The table lists density of states near the Fermi level and maximum atomic spin moment for 8 point defects in crystals that contain iron, all calculated with vdW-DF-cx in SIESTA. The crystal structures were relaxed beforehand with another method, PBEsol.

| crystal | crystal structure | defect | DOS within 0.4 eV of the Fermi level (states/eV per atom) | max. spin moment of an atom (μB) |
|---|---|---|---|---|
| Li3FeN2 | Ibam | Li-on-Fe antisite, cell of 24 atoms | 0.339 | 1.678 |
| TiFeO3 | R-3 | Ru-doped, cell of 40 atoms | 0.347 | 3.553 |
| LaFe2BiO6 | R3 | 12.5% Ti | 0.378 | 3.581 |
| MnFe2Ni6Pt3 | Pmm2 | 16.7% Li | 0.808 | 3.463 |
| Fe3Pd3Pt2 | P-4m2 | 25% Zn | 0.859 | 2.944 |
| Fe4Ni7Pt5 | Cmm2 | 10% Ir | 0.955 | 3.068 |
| Fe2Ni3Pt3 | P4mm | 16.7% Au | 0.977 | 3.122 |
| MnFe3 | P4/mmm | Fe vacancy (next to 8 Fe), cell of 31 atoms | 1.315 | 2.035 |

The Fe vacancy in MnFe3 shows the highest density of states near the Fermi level here (1.315 states/eV per atom), the Li-on-Fe antisite in Li3FeN2 the lowest (0.339 states/eV per atom). Comparing the maximum atomic spin moment with the density of states near the Fermi level row by row gives no clear pattern. On average, the density of states near the Fermi level is 0.900 states/eV per atom for the 4 crystals that contain platinum and 0.595 states/eV per atom for the others.